**Band gap, electron affinity and ionisation energy of films with (001) faces**

We calculated the band gap, electron affinity and ionisation energy of 8 films with (001) faces with HSE06@PBE, using GPAW, and collected the results in the table below. Relaxation of the structures was done separately, with LDA.

```
crystal	crystal structure	film	band gap (eV)	electron affinity (eV)	ionisation energy (eV)
RbF(001)	rock salt	8.2 Å	6.797	0.654	7.5
NaF(001)	rock salt	4.5 Å	7.692	0.929	8.6
Si5Se2O8(001)	–	9 Å, Se at the surface	3.469	3.739	7.2
TaNO(001)	P2_1/c	10.1 Å	3.055	4.551	7.6
PdPtSe2S2(001)	P2_1/c	8.4 Å	0.565	4.684	5.2
SiO2(001)	P4_32_12	5.2 Å	5.303	3.682	9.0
ZrSO(001)	P2_13	11.3 Å	3.171	2.115	5.3
Ta2O5(001)	C2/m	6.9 Å	4.569	3.065	7.6
```

By electron affinity, PdPtSe2S2(001) comes out on top with 4.684 eV and RbF(001) at the bottom with 0.654 eV. Ordering the crystals by rising band gap puts them roughly in order of falling electron affinity. The tendency does not hold for SiO2(001) and ZrSO(001). With 5.303 eV, SiO2(001) has a larger band gap than ZrSO(001) (3.171 eV), while its electron affinity, 3.682 eV, is larger than that of ZrSO(001) (2.115 eV). Averaged over the 5 crystals that contain oxygen, the electron affinity is 3.430 eV. For the others it is 2.089 eV.